Calculations with WC in SIESTA 5.4.2 gave the volume per atom, density and formation energy shown here. The set covers 13 crystals that contain sodium. The column of mean atomic mass needs no calculation. The formula fixes it.

| crystal | structure | volume per atom (Å³) | density (g/cm³) | formation energy (eV/atom) | mean atomic mass (u) |
|---|---|---|---|---|---|
| NaAuCl2 | P4/mmm | 20.819 | 5.800 | -1.010 | 72.72 |
| Na3I2Br | P-3m1 | 30.944 | 3.602 | -1.590 | 67.11 |
| RbNaBi2F8 | P2/m | 16.504 | 5.688 | -2.731 | 56.53 |
| NaInSi | P4/nmm | 24.561 | 3.739 | 0.036 | 55.30 |
| Na4MgAu | I422 | 27.734 | 3.126 | -0.096 | 52.21 |
| NaSc2AuO4 | C2/m | 13.850 | 5.603 | -2.622 | 46.73 |
| Na4MgAg | I422 | 28.912 | 2.146 | 0.041 | 37.36 |
| KNaGa2O4 | P1 | 11.485 | 4.799 | -1.946 | 33.19 |
| Na6S5O | P3 | 21.747 | 2.000 | -0.967 | 26.19 |
| NaAlSi | P4/nmm | 20.694 | 2.088 | -0.110 | 26.02 |
| NaLiS2 | P6_3/mmc | 19.457 | 2.007 | -0.982 | 23.51 |
| KNa3O2 | Pn-3m | 16.416 | 2.361 | -1.207 | 23.34 |
| Na2O | Pn-3m | 20.813 | 1.648 | -1.069 | 20.66 |

- The density is highest for NaAuCl2 and lowest for Na2O. The two values are 5.800 g/cm³ and 1.648 g/cm³.
- A higher mean atomic mass usually goes with a higher density in this table.
- Not all pairs follow the trend. Na3I2Br has a higher mean atomic mass than NaSc2AuO4 (67.11 u vs. 46.73 u). Its density is lower, though: 3.602 g/cm³ vs. 5.603 g/cm³.
- The volume per atom is 30.944 Å³ for Na3I2Br and 13.850 Å³ for NaSc2AuO4. The extra room outweighs the heavier atoms. That is why Na3I2Br is the less dense crystal.
- The same break in the trend appears for Na4MgAu and KNaGa2O4. The mean atomic mass of Na4MgAu (52.21 u) is higher than that of KNaGa2O4 (33.19 u). Even so, the density of Na4MgAu (3.126 g/cm³) is lower than that of KNaGa2O4 (4.799 g/cm³).
- Na4MgAu has a higher mean atomic mass than KNaGa2O4. Its volume per atom is larger, 27.734 Å³ against 11.485 Å³. Since density is mass over volume per atom, Na4MgAu ends up less dense.
- Split the table by whether the crystals contain gold. The 3 that do have a mean density of 4.843 g/cm³. The others have 3.008 g/cm³.